**Calculated formation energy, mean nearest-neighbour distance and band gap for crystals that contain arsenic**

The formation energy, mean nearest-neighbour distance and band gap shown here were obtained from r2SCAN+D4 calculations in VASP for 6 crystals that contain arsenic. The mean atomic mass in the table was not a result of the calculations but followed directly from the formula of each crystal.

```json
[
  {"crystal": "In2SbAs", "structure": "P3m1", "mean atomic mass (u)": 106.6, "formation energy (eV/atom)": -0.26, "mean nearest-neighbour distance (Å)": 2.691, "band gap (eV)": 0.0},
  {"crystal": "AlAs", "structure": "rock salt", "mean atomic mass (u)": 51.0, "formation energy (eV/atom)": -0.28, "mean nearest-neighbour distance (Å)": 2.618, "band gap (eV)": 0.0},
  {"crystal": "Al2SbAs", "structure": "P3m1", "mean atomic mass (u)": 62.7, "formation energy (eV/atom)": -0.37, "mean nearest-neighbour distance (Å)": 2.514, "band gap (eV)": 0.8},
  {"crystal": "Ga2SbAs", "structure": "P3m1", "mean atomic mass (u)": 84.0, "formation energy (eV/atom)": -0.28, "mean nearest-neighbour distance (Å)": 2.502, "band gap (eV)": 0.0},
  {"crystal": "AlGa3BiAs3", "structure": "Amm2", "mean atomic mass (u)": 83.7, "formation energy (eV/atom)": -0.31, "mean nearest-neighbour distance (Å)": 2.482, "band gap (eV)": 0.0},
  {"crystal": "B6As", "structure": "R-3m", "mean atomic mass (u)": 20.0, "formation energy (eV/atom)": -0.21, "mean nearest-neighbour distance (Å)": 1.780, "band gap (eV)": 2.9}
]
```

The formation energy ranged from -0.37 eV/atom for Al2SbAs to -0.21 eV/atom for B6As. No clear relation between formation energy and band gap could be seen in this table. The 3 crystals that contain aluminium had a mean formation energy of -0.32 eV/atom, while the mean for the remaining crystals was -0.25 eV/atom. Going down the group in the series Al2SbAs -0.37 eV/atom, Ga2SbAs -0.28 eV/atom, In2SbAs -0.26 eV/atom, the formation energy rose each time.